# Calculated ionisation energy, electron affinity and band gap for films that contain indium

The table below lists the ionisation energy, electron affinity and band gap of 9 films that contain indium. All values were calculated with revTPSS in VASP 6.6.1. A separate method, r2SCAN, was used to relax the crystal structures before these calculations were made.

```
crystal	crystal structure	film	ionisation energy (eV)	electron affinity (eV)	band gap (eV)
Al3In2P5(11-20)	R3m	4.0 Å	5.82	3.61	2.2
InI(001)	Cmcm	11.7 Å	5.30	3.46	1.8
In3As2P(100)	I-4m2	8.5 Å	4.99	3.93	1.1
InSb(11-20)	wurtzite	6.9 Å	4.96	4.20	0.8
InAs(110)	zinc blende	6.5 Å	4.93	4.47	0.5
AlGa2In2Sb5(11-20)	R3m	9.0 Å	4.66	3.90	0.8
In3Sb2As(010)	Imm2	13.5 Å	4.61	4.20	0.4
Sc3AlInN5(010)	Imm2	4.5 Å	3.86	2.66	1.2
YScInN3(110)	I4mm	9.4 Å	3.62	2.67	0.9
```

- The largest electron affinity is found for InAs(110) and the smallest for Sc3AlInN5(010), with values of 4.47 eV and 2.66 eV.
- Crystals with a larger electron affinity mostly have a smaller band gap, although this is a tendency and not a strict rule.
- Al3In2P5(11-20) departs from this tendency: its electron affinity is larger than that of Sc3AlInN5(010) (3.61 eV against 2.66 eV), yet its band gap is larger (2.2 eV against 1.2 eV).
- If the table is split, the 3 crystals that contain arsenic give a mean electron affinity of 4.20 eV, and the remaining crystals give 3.42 eV.